**Crystals that contain sulfur: band gap, maximum zone-centre phonon frequency without LO shift and volume per atom**

We run r2SCAN calculations in VASP on 16 crystals that contain sulfur and collect their band gap, maximum zone-centre phonon frequency without LO shift and volume per atom in the table below.

| crystal | band gap (eV) | max. phonon at Γ, no LO shift (cm⁻¹) | volume per atom (Å³) |
|---|---|---|---|
| AlAsS4 (I-4) | 2.015 | 455 | 24.1 |
| KIrS2 (P-3m1) | 1.554 | 347 | 20.4 |
| CdS (zinc blende) | 1.532 | 229 | 25.5 |
| MgCd3Se2S2 (R3m) | 1.357 | 321 | 26.4 |
| Cd2SeS (P-4m2) | 1.215 | 250 | 27.2 |
| Cu2HgSiS4 (I-42m) | 0.699 | 505 | 19.2 |
| CdHgS2 (R3m) | 0.497 | 291 | 25.8 |
| CaS2 (Immm) | 0.495 | 489 | 23.5 |
| CdSnSeS (R3m) | 0.287 | 197 | 23.9 |
| IrS2 (rutile) | 0.000 | 484 | 17.7 |
| WS3 (P6/mmm) | 0.000 | 461 | 27.6 |
| PdS (NiAs type) | 0.000 | 213 | 16.3 |
| BaSnSO6 (F-43m) | 0.000 | 768 | 12.1 |
| ZrS (NiAs type) | 0.000 | 318 | 17.7 |
| WS3 (P4/nmm) | 0.000 | 541 | 30.2 |
| Ge3SeS2 (P-3m1) | 0.000 | 252 | 20.4 |

The maximum zone-centre phonon frequency without LO shift runs from 197 cm⁻¹ for CdSnSeS up to 768 cm⁻¹ for BaSnSO6. We find no clear link between maximum zone-centre phonon frequency without LO shift and band gap across this table. The 5 crystals that contain cadmium have a mean maximum zone-centre phonon frequency without LO shift of 258 cm⁻¹, and the others have one of 439 cm⁻¹. The maximum zone-centre phonon frequency without LO shift doesn't separate Cd2SeS from Ge3SeS2 (250 cm⁻¹ against 252 cm⁻¹), but the band gap does: 1.215 eV against 0.000 eV.